## Computed density, shear modulus and elastic constant C44 of crystals that contain aluminium

For 9 crystals that contain aluminium the density, shear modulus and elastic constant C44 were computed with LDA, using CP2K 2026.2, and the results are listed below.

```
crystal    structure  density (g/cm³)  shear modulus (GPa)  C44 (GPa)
AlIn2Sb3        P3m1              5.4                   25         23
AlIn2P3         P3m1              4.2                   38         33
AlNO4            I-4              2.8                   27         34
GaAlAs2         P3m1              4.6                   43         35
GaAlAs2        P-4m2              4.6                   44         56
Al2GaP3        I-4m2              3.0                   51         66
Al2CdSnO6      P-3m1              5.7                   46         75
Al2GaNi2        P3m1              6.2                   93         88
GaAlN2         P-4m2              4.8                  118        169
```

Crystals with a higher shear modulus tend to have a higher elastic constant C44 as well, though this is a tendency rather than a strict rule. An example that does not fit is AlIn2P3 against AlNO4: 38 GPa against 27 GPa in shear modulus, but 33 GPa against 34 GPa in elastic constant C44, so the elastic constant C44 of AlIn2P3 is lower. The 5 crystals that contain gallium have a mean elastic constant C44 of 83 GPa, while the rest average 41 GPa. Keep in mind that volumes from LDA tend to be slightly smaller than measured, which makes the densities slightly too high.